# Elastic constant C13 and mean nearest-neighbour distance of crystals that contain indium

The table contains 13 crystals that contain indium together with their elastic constant C13 and mean nearest-neighbour distance, which were calculated with SevenNet-0 in SevenNet.

<table>
<tr><th>crystal</th><th>C13 (GPa)</th><th>mean nearest-neighbour distance (Å)</th></tr>
<tr><td>NaInO (P4/mmm)</td><td>16.7</td><td>2.3305</td></tr>
<tr><td>In4Sb2AsP (R3m)</td><td>29.9</td><td>2.6910</td></tr>
<tr><td>In3SbAs2 (P3m1)</td><td>30.1</td><td>2.7040</td></tr>
<tr><td>In3SbAsN (P3m1)</td><td>38.2</td><td>2.4608</td></tr>
<tr><td>In2TeO (R-3m)</td><td>40.5</td><td>2.6730</td></tr>
<tr><td>ScGa2InS6 (R3)</td><td>50.5</td><td>2.4635</td></tr>
<tr><td>In3TlN4 (P3m1)</td><td>68.4</td><td>2.1953</td></tr>
<tr><td>InNiAg (P3m1)</td><td>76.5</td><td>2.7010</td></tr>
<tr><td>Zn2In2CdO6 (R3m)</td><td>85.0</td><td>2.0709</td></tr>
<tr><td>InAlN2 (P3m1)</td><td>98.0</td><td>1.9773</td></tr>
<tr><td>Sc3In2N5 (R-3m)</td><td>103.9</td><td>2.2734</td></tr>
<tr><td>MgAlInO4 (R3m)</td><td>107.0</td><td>1.9626</td></tr>
<tr><td>Y2GaInO6 (P-6m2)</td><td>118.8</td><td>2.0864</td></tr>
</table>

The largest mean nearest-neighbour distance in the table was found for In3SbAs2, at 2.7040 Å, while the smallest mean nearest-neighbour distance was that of MgAlInO4, at 1.9626 Å. Crystals with a larger mean nearest-neighbour distance tended to have a lower elastic constant C13.

This did not hold for InNiAg and NaInO. The mean nearest-neighbour distance of InNiAg was larger, 2.7010 Å against 2.3305 Å, yet its elastic constant C13 was higher, 76.5 GPa against 16.7 GPa. In4Sb2AsP and InNiAg had almost the same mean nearest-neighbour distance (2.6910 Å and 2.7010 Å), but their elastic constant C13 differed clearly, at 29.9 GPa and 76.5 GPa.